The table lists the density of states near the Fermi level, work function and surface energy of 9 films that contain mercury, calculated with r2SCAN in VASP 6.6.1.

```
crystal           crystal structure    film  DOS within 0.2 eV of the Fermi level (states/eV per atom)  work function (eV)  surface energy (J/m²)
HgPt3(111)               Cu3Au type   4.6 Å                                                      1.243                 5.2                    1.2
LaHg2(11-20)                 P6/mmm   7.5 Å                                                      1.056                 3.8                    0.9
YHg(110)                  CsCl type   7.8 Å                                                      0.905                 3.7                    1.0
Y4InAgHg2(11-20)               R-3m  12.9 Å                                                      0.804                 3.7                    1.0
CaHg(110)                 CsCl type  13.1 Å                                                      0.549                 3.2                    0.6
KHg2(100)                      Imma  10.2 Å                                                      0.478                 2.9                    0.3
LiHg(110)                 CsCl type   9.2 Å                                                      0.354                 3.5                    0.6
Cd4HgO5(001)                   I4/m   4.7 Å                                                      0.150                 5.1                    0.7
Cd5HgO6(010)                   C2/m  15.0 Å                                                      0.143                 4.8                    1.5
```

Of all entries, HgPt3(111) has the largest work function, 5.2 eV, and KHg2(100) the smallest, 2.9 eV. As a tendency, the work function grows with the surface energy across these crystals. The tendency does not hold for YHg(110) and Cd4HgO5(001). With 1.0 J/m² against 0.7 J/m², YHg(110) leads in surface energy, while its work function of 3.7 eV is smaller than the 5.1 eV of Cd4HgO5(001).